## Computed net spin moments per atom of crystals of two elements

For 10 crystals of two elements, the net spin moments per atom given here were obtained from calculations with PBE, performed in GPAW 26.7.0. Of the quantities listed, the mean atomic mass alone is taken from the formula and not from the calculations.

```
crystal              net moment per atom (μB)  mean atomic mass (u)
TiF3 (ReO3 type)                         0.25                  26.2
VO2 (fluorite)                           0.33                  27.6
FeSi (NiAs type)                         0.43                  42.0
Fe2P (antifluorite)                      0.73                  47.6
Fe7Co (P2/m)                             2.27                  56.2
Fe9Co7 (Pm-3m)                           2.30                  57.2
YNi5 (P6/mmm)                            0.25                  63.7
Nb6Fe7 (R-3m)                            0.65                  73.0
Co2Pd (CdI2 type)                        1.27                  74.8
CdFe (P6/mmm)                            0.00                  84.1
```

The values of the net spin moment per atom span the interval between 0.00 μB, found for CdFe, and 2.30 μB, found for Fe9Co7. No evident connection between the net spin moment per atom and the mean atomic mass can be discerned in these data. A comparison of averages gives a mean net spin moment per atom of 1.95 μB for the 3 crystals that contain cobalt, against 0.38 μB for all other entries.